## Crystals of space group R3 that contain oxygen: formation energy, Young's modulus and longitudinal speed of sound

The table lists 10 crystals of space group R3 that contain oxygen together with their formation energy, Young's modulus and longitudinal speed of sound, calculated with MACE-MPA-0 in MACE.

```
crystal	formation energy (eV/atom)	Young's modulus (GPa)	longitudinal speed of sound (km/s)
AlGa3O6	-2.2820	260	7.8
Ga3InO6	-1.9018	197	6.5
Lu2MgHfO6	-3.5785	190	5.3
ScGaIn6O12	-1.9793	168	6.1
LuY3O6	-3.7053	167	6.1
Lu4Y2O9	-3.7263	141	5.1
GaCuSn2O6	-1.5183	137	5.7
LiSn2SbO6	-1.6853	105	4.9
La5YO9	-3.5962	82	4.9
BaScAlB2O7	-3.0575	49	5.9
```

No systematic dependence of the longitudinal speed of sound on the formation energy can be discerned among the crystals listed.